### Table of Poisson's ratio, longitudinal speed of sound, transverse speed of sound and mean nearest-neighbour distance for crystals that contain silicon

Using MACE and MACE-MPA-0, the Poisson's ratio, longitudinal speed of sound, transverse speed of sound and mean nearest-neighbour distance were calculated for 14 crystals that contain silicon, as listed in the table below.

| crystal | structure | Poisson's ratio | longitudinal speed of sound (km/s) | transverse speed of sound (km/s) | mean nearest-neighbour distance (Å) |
|---|---|---|---|---|---|
| NbRuSi | half-Heusler | 0.34 | 7.2 | 3.5 | 2.585 |
| Ti4Pt4Si3Ge | P-43m | 0.34 | 5.3 | 2.6 | 2.553 |
| Pd4SiGe3 | I4mm | 0.36 | 4.2 | 1.9 | 2.539 |
| Ti2PdPtSi2 | Pmn2_1 | 0.30 | 5.9 | 3.2 | 2.495 |
| NiPt5SiGe3 | Amm2 | 0.36 | 4.2 | 2.0 | 2.481 |
| Si3Ge3Sn2 | Cm | 0.30 | 4.8 | 2.5 | 2.454 |
| Si5Ge4C | R3m | 0.29 | 5.9 | 3.2 | 2.264 |
| FeSi | P2_13 | 0.22 | 7.4 | 4.4 | 2.259 |
| Si3Ge3SnC | Amm2 | 0.33 | 4.8 | 2.4 | 2.187 |
| NbSiC2 | P6_3mc | 0.32 | 6.4 | 3.2 | 1.973 |
| ZrHf2Si2GeN8 | C2 | 0.32 | 6.1 | 3.1 | 1.817 |
| Si2GeSnO8 | Imm2 | 0.26 | 8.6 | 4.9 | 1.815 |
| Si2GeSn3O12 | P1 | 0.21 | 3.5 | 2.1 | 1.751 |
| Ti2SiGeO8 | C2 | 0.25 | 3.7 | 2.1 | 1.714 |

Crystals with a higher transverse speed of sound mostly have a higher longitudinal speed of sound as well. Si2GeSn3O12 and Pd4SiGe3 go against this: Si2GeSn3O12 has a transverse speed of sound of 2.1 km/s and Pd4SiGe3 one of 1.9 km/s, but the longitudinal speed of sound is 3.5 km/s for Si2GeSn3O12 and 4.2 km/s for Pd4SiGe3, so that of Si2GeSn3O12 is lower.